Crystals of space group Pmm2 that contain arsenic: calculated density, maximum zone-centre phonon frequency without LO shift and mean nearest-neighbour distance

Calculations with r2SCAN in GPAW give the density, maximum zone-centre phonon frequency without LO shift and mean nearest-neighbour distance listed below for 7 crystals of space group Pmm2 that contain arsenic. The mean atomic masses are obtained from the formulas, not from the calculations.

| crystal | density (g/cm³) | max. phonon at Γ, no LO shift (cm⁻¹) | mean atomic mass (u) | mean nearest-neighbour distance (Å) |
|---|---|---|---|---|
| TaNb3Bi2As2 | 10.5 | 247 | 128.4 | 2.71 |
| TaNb3As2P2 | 8.3 | 379 | 83.9 | 2.56 |
| TaCd2SbAs4 | 6.1 | 271 | 103.4 | 2.56 |
| ZnSnAsP | 5.1 | 319 | 72.5 | 2.44 |
| AlInSbAs | 4.9 | 330 | 84.6 | 2.59 |
| B4SbAsP2 | 4.6 | 743 | 37.7 | 2.03 |
| AlInAsP | 4.3 | 400 | 61.9 | 2.46 |

Crystals with a higher mean atomic mass tend to have a lower maximum zone-centre phonon frequency without LO shift. An exception is found in TaNb3As2P2 and ZnSnAsP: although the mean atomic mass of TaNb3As2P2 is higher (83.9 u against 72.5 u), its maximum zone-centre phonon frequency without LO shift is higher than that of ZnSnAsP (379 cm⁻¹ against 319 cm⁻¹).